**Table of elastic constant C13, mean nearest-neighbour distance and elastic constant C33 for crystals that contain indium**

This table gives calculated values of the elastic constant C13, mean nearest-neighbour distance and elastic constant C33 for 14 crystals that contain indium, obtained with PET-OMAD-S in UPET.

| crystal | structure | C13 (GPa) | mean nearest-neighbour distance (Å) | C33 (GPa) |
|---|---|---|---|---|
| GaIn5N6 | P31m | 83.5 | 2.07 | 242.67 |
| Sc2InN3 | P-3m1 | 103.2 | 2.25 | 353.17 |
| YInN2 | R-3m | 91.7 | 2.37 | 277.21 |
| LiZn2InSe4 | I-42m | 38.3 | 2.47 | 67.38 |
| Ga3In2AuAs6 | P3m1 | 43.8 | 2.49 | 105.83 |
| Al2In2Sb3P | P3m1 | 26.6 | 2.60 | 105.82 |
| V2In | I4/mmm | 87.8 | 2.61 | 208.38 |
| Ga2In3Sb3As2 | R3m | 29.9 | 2.65 | 93.95 |
| Ga3InSb4 | R3m | 24.4 | 2.66 | 90.12 |
| Al3InSb4 | P-4m2 | 36.5 | 2.69 | 70.49 |
| In3Sb2As | P3m1 | 26.0 | 2.73 | 85.91 |
| AlIn3Sb4 | P3m1 | 23.1 | 2.76 | 87.34 |
| In6BiSb5 | P-4m2 | 34.8 | 2.83 | 60.70 |
| In3Au2Sn | R3m | 59.7 | 2.83 | 83.72 |

Sorted by elastic constant C33, the crystals fall roughly into the reverse order by mean nearest-neighbour distance. A higher elastic constant C33 usually comes with a smaller mean nearest-neighbour distance. The tendency does not hold for Ga3InSb4 and LiZn2InSe4. The elastic constant C33 of Ga3InSb4, 90.12 GPa, is higher than that of LiZn2InSe4, 67.38 GPa, but its mean nearest-neighbour distance, 2.66 Å, is larger than the 2.47 Å of LiZn2InSe4.